Scope: 12 crystals that contain sulfur. Quantities: density and mean nearest-neighbour distance. Method: PBEsol, run in GPAW 26.7.0. The mean atomic mass is not a calculated result. It follows from the chemical formula.

\begin{tabular}{lrrrr}
\hline
crystal & structure & density (g/cm³) & mean atomic mass (u) & mean nearest-neighbour distance (Å) \\
\hline
NaLiS3 & Cmc2\_1 & 2.14 & 25 & 2.34 \\
LiInS2 & Pmmm & 3.19 & 46 & 2.53 \\
Ca2SeS & P4/mmm & 3.32 & 48 & 2.88 \\
Mg2SeS & Pmmn & 3.53 & 40 & 2.61 \\
Ti2S2O & P-6m2 & 3.86 & 35 & 2.23 \\
ZrTiSn2S8 & C2/m & 3.97 & 53 & 2.48 \\
WS3 & P6/mmm & 4.25 & 70 & 2.33 \\
GeS2 & Pa-3 & 4.30 & 46 & 2.44 \\
MgZn3S4 & Pm-3m & 4.47 & 44 & 2.53 \\
Ga2GeS & I-42d & 4.56 & 61 & 2.43 \\
KMo3S3 & P6\_3/m & 4.85 & 60 & 2.59 \\
Ge4TeSe4S3 & P3m1 & 5.18 & 69 & 2.50 \\
\hline
\end{tabular}

The data give no clear link between the mean atomic mass and the mean nearest-neighbour distance. The mean nearest-neighbour distance is largest for Ca2SeS, at 2.88 Å, and smallest for Ti2S2O, at 2.23 Å.